### Volume per atom and Fermi velocity for a set of crystals that contain cadmium

The following values of volume per atom and Fermi velocity were computed for 7 crystals that contain cadmium. All calculations were performed with LDA in SIESTA.

```
crystal  structure  volume per atom (Å³)  mean Fermi velocity (×10⁵ m/s)
CrCdSe2        R3m                  25.0                             3.1
CdCoSe2        R3m                  22.3                             2.7
CdTe     rock salt                  26.6                             6.0
ZnCdSe2       R-3m                  19.9                             4.3
CdNiPt2       C2/m                  14.3                             3.4
CdHgS2      P4/mmm                  19.6                             5.2
AlCd         Fd-3m                  18.9                            12.9
```

Of the crystals listed, AlCd has the highest Fermi velocity (12.9 ×10⁵ m/s), while CdCoSe2 has the lowest Fermi velocity (2.7 ×10⁵ m/s). The Fermi velocity and the volume per atom appear to vary independently of each other in this set. The 3 crystals that contain selenium have a mean Fermi velocity of 3.4 ×10⁵ m/s, whereas the mean for the others is 6.9 ×10⁵ m/s.